## Maximum shift of a host atom and outward shift of the neighbours for a set of point defects in crystals that contain tin

This table summarizes calculated values of maximum shift of a host atom and outward shift of the neighbours for 16 point defects in crystals that contain tin. Each value comes from GFN1-xTB, as implemented in tblite.

```
crystal    crystal structure                                                       defect  max. shift of a host atom (Å)  mean outward shift of neighbours (Å)
Ge2Sn                  P-3m1                          Ge-on-Sn antisite, cell of 24 atoms                           0.64                                 −0.32
Si4Ge3Sn                Pmm2                          Ge-on-Sn antisite, cell of 32 atoms                           0.15                                 −0.15
Si2Ge2Sn                  Cm  Si-on-Ge antisite (next to 3 Si and 1 Sn), cell of 30 atoms                           0.07                                 −0.05
Si2Ge5Sn                P3m1         Ge vacancy (next to 3 Si and 1 Sn), cell of 31 atoms                           2.05                                 −0.53
Si4SnC5                  R3m                          Si-on-Sn antisite, cell of 40 atoms                           0.24                                 −0.19
Si3Ge3Sn2                 Pm  Sn-on-Si antisite (next to 1 Ge and 3 Sn), cell of 32 atoms                           0.29                                  0.20
Si4GeSn3                  P2                   Si vacancy (site 2 of 3), cell of 31 atoms                           0.94                                 −0.47
Si3Ge2Sn                Imm2                   Si vacancy (site 3 of 3), cell of 29 atoms                           1.72                                 −0.50
Si4Ge5Sn                  Cm            Si-on-Ge antisite (site 3 of 5), cell of 30 atoms                           0.05                                 −0.05
Si2GeSn                P-4m2                          Ge-on-Sn antisite, cell of 32 atoms                           0.16                                 −0.15
Si3Ge4Sn               P-4m2                          Ge-on-Sn antisite, cell of 32 atoms                           0.14                                 −0.14
Si3Sn                   P3m1                                 Sn vacancy, cell of 35 atoms                           0.87                                 −0.68
Si2Ge9Sn                P3m1            Ge-on-Si antisite (site 1 of 2), cell of 36 atoms                           0.04                                  0.02
Si7SnC8                   Pm                   Si vacancy (site 5 of 7), cell of 31 atoms                           0.75                                  0.37
SiSn7                  P-43m                                 Si vacancy, cell of 31 atoms                           0.71                                 −0.71
SiGe2Sn3                P3m1                                 Si vacancy, cell of 23 atoms                           1.67                                 −0.45
```

Among these crystals, the Ge vacancy in Si2Ge5Sn has the largest maximum shift of a host atom, at 2.05 Å, while the Ge-on-Si antisite in Si2Ge9Sn has the smallest, at 0.04 Å. On the whole, the outward shift of the neighbours is smaller where the maximum shift of a host atom is larger, although the trend is not strict. Not every pair follows this pattern. Although the Si vacancy in Si7SnC8 has a larger maximum shift of a host atom than the Ge-on-Sn antisite in Si4Ge3Sn, 0.75 Å versus 0.15 Å, its outward shift of the neighbours of 0.37 Å is larger than that of the Ge-on-Sn antisite in Si4Ge3Sn, which is −0.15 Å.